Calculated maximum shift of a host atom and outward shift of the neighbours of point defects in crystals that contain gallium

Each of the 13 point defects in crystals that contain gallium below appears with its maximum shift of a host atom and outward shift of the neighbours, computed with SevenNet-0 in SevenNet.

```
crystal	crystal structure	defect	max. shift of a host atom (Å)	mean outward shift of neighbours (Å)
Ga2CdTe4	I-4	Ga vacancy (site 2 of 2), cell of 34 atoms	0.915	-0.592
Ga2NiS4	–	S vacancy (3-fold site), sheet, cell of 27 atoms	0.422	-0.401
Ga2Se2S	Imm2	Ga vacancy, cell of 44 atoms	1.327	-0.381
Ga5Sb4As	R3m	Ga vacancy (site 5 of 5), cell of 29 atoms	0.310	-0.302
AlGa2SbAs2	Cm	Ga vacancy (site 3 of 4), cell of 23 atoms	0.420	-0.233
Ga2In3As5	Cm	Ga-on-In antisite (site 3 of 3), cell of 30 atoms	0.141	-0.135
GaAl3N4	Cm	N vacancy (site 2 of 4), −2.25% biaxial strain in the (001) plane, cell of 31 atoms	0.325	-0.059
MgZnGa4O8	F-43m	O vacancy (next to 3 Ga and 1 Mg), cell of 27 atoms	0.097	-0.057
TiGa3	Cu3Au type	Ti vacancy, cell of 31 atoms	0.043	-0.043
GaInCdSe4	I-4	In-on-Cd antisite, cell of 35 atoms	0.051	-0.033
Al3GaSb3As	R3m	Al-on-As antisite, cell of 32 atoms	0.070	0.061
Ga2AsP	R3m	As-on-P antisite, cell of 28 atoms	0.069	0.069
ScGaInN3	P3m1	In-on-Ga antisite, cell of 24 atoms	0.159	0.135
```

Across the table, outward shift of the neighbours and maximum shift of a host atom tend to move in opposite directions: where the outward shift of the neighbours is larger, the maximum shift of a host atom is mostly smaller. One case against the tendency: the In-on-Ga antisite in ScGaInN3, with a larger outward shift of the neighbours than the Ti vacancy in TiGa3 (0.135 Å against -0.043 Å), has a maximum shift of a host atom of 0.159 Å, which is larger than the 0.043 Å of the Ti vacancy in TiGa3. At 0.135 Å, the outward shift of the neighbours of the In-on-Ga antisite in ScGaInN3 is the largest in the table, while the Ga vacancy in Ga2CdTe4 has the smallest, -0.592 Å.